This memo covers 11 films with (0001) faces. Their work function and mean nearest-neighbour distance were calculated with VASP 6.6.1 using PBEsol, and the results are tabulated below.

\begin{tabular}{lrrrr}
\hline
crystal & crystal structure & film & work function (eV) & mean nearest-neighbour distance (Å) \\
\hline
CoNiCu(0001) & – & 12 Å, Cu at the surface & 5.1 & 2.4306 \\
NbVSi4(0001) & – & 8 Å, Nb at the surface & 3.7 & 2.4978 \\
Cu3Sn(0001) & P6\_3/mmc & 4.2 Å & 4.5 & 2.5812 \\
Ru(0001) & hcp & 10.6 Å & 5.1 & 2.5848 \\
Rh(0001) & hcp & 8.7 Å & 5.4 & 2.6385 \\
Al(0001) & P6\_3/mmc & 11.8 Å & 4.1 & 2.8236 \\
Te(0001) & – & 14 Å, Te at the surface & 4.7 & 2.8333 \\
AgAu(0001) & – & 10 Å, Au at the surface & 5.2 & 2.8528 \\
Ag(0001) & R-3m & 21.0 Å & 4.6 & 2.8557 \\
BiSb3(0001) & – & 15 Å, Bi at the surface & 3.7 & 2.9484 \\
Mg(0001) & hcp & 5.2 Å & 3.8 & 3.1754 \\
\hline
\end{tabular}

No clear trend links mean nearest-neighbour distance with work function across these crystals.